## Comparison of distance to the site's neighbours, change in volume per atom and maximum gap near the Fermi level across point defects in crystals that contain silicon

For 15 point defects in crystals that contain silicon, the distance to the site's neighbours, change in volume per atom and maximum gap near the Fermi level were calculated with PBEsol, using the unnamed plane-wave code, and the results are collected in the following table.

\begin{tabular}{lrrrrr}
\hline
crystal & crystal structure & defect & mean distance to neighbours (Å) & change in volume (\%) & max. gap near the Fermi level (eV) \\
\hline
SnSiO4 & Cmmm & Al-doped, cell of 48 atoms & 1.93 & -1.7 & 2.39 \\
SiGe3O8 & C2 & 8.33\% Bi & 2.10 & 2.5 & 2.08 \\
Si2N2O & Cmc2\_1 & Co-doped, cell of 40 atoms & 1.83 & 1.5 & 2.90 \\
Si11Ge3 & Cm & P-doped, cell of 28 atoms & 2.34 & -0.9 & 0.25 \\
SiN2 & Pa-3 & W-doped, cell of 48 atoms & 2.03 & 2.8 & 2.28 \\
ThHfSi2O8 & I-4m2 & F-doped, cell of 36 atoms & 1.62 & 0.8 & 4.27 \\
MgSiN2 & Pna2\_1 & Sb-doped, cell of 32 atoms & 2.40 & 3.5 & 0.95 \\
In2Si2O7 & C2/m & Sb-doped, cell of 55 atoms & 2.27 & 0.7 & 1.95 \\
SiC & R3m & 14.3\% In & 2.17 & 6.7 & 0.29 \\
SrSiO3 & C2/c & B-doped, cell of 30 atoms & 1.47 & -1.6 & 4.06 \\
ZnSiN2 & Pna2\_1 & Sn-doped, cell of 32 atoms & 2.02 & 3.5 & 2.83 \\
ZnCu2SiSe4 & Pmn2\_1 & Cd-doped, cell of 32 atoms & 2.62 & 1.5 & 0.45 \\
CdSiAs2 & I-42d & S-doped, cell of 32 atoms & 2.50 & 0.0 & 0.46 \\
Si2GeN4 & Pm & C-doped, cell of 28 atoms & 1.82 & 1.3 & 2.50 \\
Si3GeO8 & Cmmm & F-doped, cell of 48 atoms & 1.97 & 1.8 & 3.20 \\
\hline
\end{tabular}

A tendency can be seen in the table: where the maximum gap near the Fermi level is larger, the distance to the site's neighbours is usually smaller. The trend does not hold for Sb-doped MgSiN2 and SiC with 14.3% In: although Sb-doped MgSiN2 has the larger maximum gap near the Fermi level of the two (0.95 eV against 0.29 eV), its distance to the site's neighbours of 2.40 Å is larger than the 2.17 Å of SiC with 14.3% In.

Likewise, the tendency is not followed by F-doped Si3GeO8 and C-doped Si2GeN4. For F-doped Si3GeO8, a maximum gap near the Fermi level of 3.20 eV is found, against 2.50 eV for C-doped Si2GeN4, while the distance to the site's neighbours of F-doped Si3GeO8 (1.97 Å) is larger than that of C-doped Si2GeN4 (1.82 Å). Of the crystals listed, F-doped ThHfSi2O8 has the largest maximum gap near the Fermi level (4.27 eV), while P-doped Si11Ge3 has the smallest maximum gap near the Fermi level (0.25 eV). If the crystals that contain oxygen are taken separately, 7 in number, their mean maximum gap near the Fermi level is found to be 2.98 eV, compared with 1.25 eV for the remainder.